A table of change in volume per atom and distance to the site's neighbours for point defects in crystals that contain selenium

Below are 18 point defects in crystals that contain selenium with their change in volume per atom and distance to the site's neighbours, calculated with SevenNet-0+D3(BJ) using SevenNet 0.13.0.

| crystal | crystal structure | defect | change in volume (%) | mean distance to neighbours (Å) |
|---|---|---|---|---|
| MoSe2 | P6_3/mmc | Bi-doped, cell of 24 atoms | 2.1 | 2.7354 |
| TiSnSe2S2 | P3m1 | Cl-doped, cell of 24 atoms | 1.9 | 2.7250 |
| GaSe | P6_3/mmc | Bi-doped, cell of 32 atoms | 1.8 | 2.7037 |
| ZnCd5Se6 | R3 | Bi-doped, cell of 24 atoms | 1.8 | 2.8342 |
| ZnCd3Se4 | P-43m | In-doped, cell of 32 atoms | 1.4 | 2.6389 |
| WSeS | C2/m | Sb-doped, cell of 24 atoms | 1.4 | 2.7083 |
| Ga2HgSe4 | I-4 | Sn-doped, cell of 35 atoms | 1.2 | 2.6088 |
| SnSe2 | CdI2 type | Bi-doped, cell of 27 atoms | 1.2 | 2.8994 |
| InSe | P6_3/mmc | Na-doped, cell of 32 atoms | 0.8 | 3.0868 |
| Sb4Se3S3 | Pm | As-doped, cell of 40 atoms | 0.7 | 2.7249 |
| GaInSe2 | P-6m2 | Pb-doped, cell of 32 atoms | 0.6 | 2.7902 |
| Ga4SeS3 | P3m1 | Cl-doped, cell of 32 atoms | 0.2 | 2.5125 |
| CdHgSeS | R3m | In-doped, −1.5% biaxial strain in the (0001) plane, cell of 28 atoms | 0.0 | 2.5318 |
| GaInTeSe | P3m1 | I-doped, cell of 32 atoms | 0.0 | 2.7952 |
| ZrHf3Se5S3 | Cm | Cl-doped, cell of 24 atoms | -0.4 | 2.6223 |
| In2SeS | P-6m2 | Cl-doped, cell of 32 atoms | -0.6 | 2.7075 |
| Bi2Se3 | Pnma | 6.25% Cr | -1.3 | 2.8884 |
| Ga4TeSe2S | P2/m | 25% Cl | -1.7 | 2.5414 |

The change in volume per atom does not follow the distance to the site's neighbours in any clear way. Bi-doped GaSe and Cl-doped In2SeS are almost level in distance to the site's neighbours, at 2.7037 Å and 2.7075 Å. In change in volume per atom they are well apart, at 1.8 % and -0.6 %. In the table, 8 crystals contain sulfur. Their mean distance to the site's neighbours is 2.6342 Å, compared with 2.7981 Å for the rest.